**Crystals of space group P3m1: volume per atom and density**

The volume per atom and density of 9 crystals of space group P3m1 were calculated with MACE-MPA-0+D3(BJ), using MACE 0.3.16, and are collected in the table. Unlike the other columns, the mean atomic mass comes directly from the formula.

<table>
<tr><th>crystal</th><th>volume per atom (Å³)</th><th>density (g/cm³)</th><th>mean atomic mass (u)</th></tr>
<tr><td>Si2PbC3</td><td>12.85</td><td>6.4</td><td>49.9</td></tr>
<tr><td>WMo3TeS7</td><td>18.44</td><td>6.2</td><td>68.6</td></tr>
<tr><td>WMo3Se3S5</td><td>18.60</td><td>6.5</td><td>72.4</td></tr>
<tr><td>Zn2CdSe3</td><td>24.75</td><td>5.4</td><td>80.0</td></tr>
<tr><td>Zn2TeSe</td><td>25.58</td><td>5.5</td><td>84.3</td></tr>
<tr><td>Sn2Se3S</td><td>24.96</td><td>5.6</td><td>84.4</td></tr>
<tr><td>GaIn3Se3S</td><td>28.21</td><td>5.0</td><td>85.4</td></tr>
<tr><td>Ga2In2TeSe3</td><td>27.84</td><td>5.5</td><td>91.7</td></tr>
<tr><td>Pt2SeS3</td><td>19.65</td><td>8.0</td><td>94.2</td></tr>
</table>

The density ranges from 5.0 g/cm³ for GaIn3Se3S to 8.0 g/cm³ for Pt2SeS3. Where the density is higher, the volume per atom is mostly smaller. The tendency does not hold for Pt2SeS3 and Si2PbC3. Although Pt2SeS3 has the higher density of the two (8.0 g/cm³, 6.4 g/cm³), its volume per atom of 19.65 Å³ is larger than the 12.85 Å³ of Si2PbC3. Pt2SeS3 takes up more room per atom than Si2PbC3, yet it is denser. The reason is the mean atomic mass, which is 94.2 u for Pt2SeS3 and only 49.9 u for Si2PbC3.